**Crystals of space group I-42d that contain sulfur: mean nearest-neighbour distance, minimum direct gap and lattice parameter c**

This section reports the mean nearest-neighbour distance, minimum direct gap and lattice parameter c of 6 crystals of space group I-42d that contain sulfur. The values were computed at the SCAN level using GPAW.

```
crystal,mean nearest-neighbour distance (Å),minimum direct gap (eV),c (Å)
NaGaS2,2.409,3.19,9.08
KGaS2,2.501,3.09,8.38
B2CS,1.723,1.63,8.19
AgGaS2,2.359,1.40,10.46
GaCuS2,2.295,1.13,10.54
GaAuS2,2.353,0.16,10.68
```

In general, the lattice parameter c falls as the minimum direct gap rises, though not in every case. NaGaS2 and B2CS run against this tendency. NaGaS2 has the larger minimum direct gap (3.19 eV against 1.63 eV), yet its lattice parameter c is larger (9.08 Å against 8.19 Å). The minimum direct gap ranges from 0.16 eV for GaAuS2 to 3.19 eV for NaGaS2.